Debye temperature, elastic constant C11 and mean nearest-neighbour distance in a set of crystals that contain aluminium

We used the unnamed code with r2SCAN to calculate the Debye temperature, elastic constant C11 and mean nearest-neighbour distance of 9 crystals that contain aluminium. The table shows what came out.

| crystal | structure | elastic Debye temperature (K) | C11 (GPa) | mean nearest-neighbour distance (Å) |
|---|---|---|---|---|
| Ga3AlN4 | R-3m | 807.04 | 543 | 2.079 |
| Ti3AlC2 | P6_3/mmc | 803.36 | 379 | 2.230 |
| AlNi | CsCl type | 541.42 | 230 | 2.480 |
| Al3CoRh | P3m1 | 501.23 | 249 | 2.457 |
| HfAl2W3C2 | P3m1 | 442.03 | 344 | 2.296 |
| AlRh | P3m1 | 414.90 | 269 | 2.476 |
| Al3NiPtRh | P4mm | 391.04 | 255 | 2.545 |
| Ba2AlOsS6 | Fm-3m | 312.38 | 126 | 2.573 |
| Al2InBiAs2 | P3m1 | 240.86 | 90 | 2.569 |

When we compare the mean nearest-neighbour distance with the elastic constant C11, we see that a larger mean nearest-neighbour distance usually comes with a lower elastic constant C11. AlRh and Al3CoRh depart from this pattern. The mean nearest-neighbour distance is larger for AlRh (2.476 Å) than for Al3CoRh (2.457 Å), yet the elastic constant C11 of AlRh, at 269 GPa, is higher than the 249 GPa found for Al3CoRh. The largest mean nearest-neighbour distance we found belongs to Ba2AlOsS6, at 2.573 Å. The smallest belongs to Ga3AlN4, at 2.079 Å.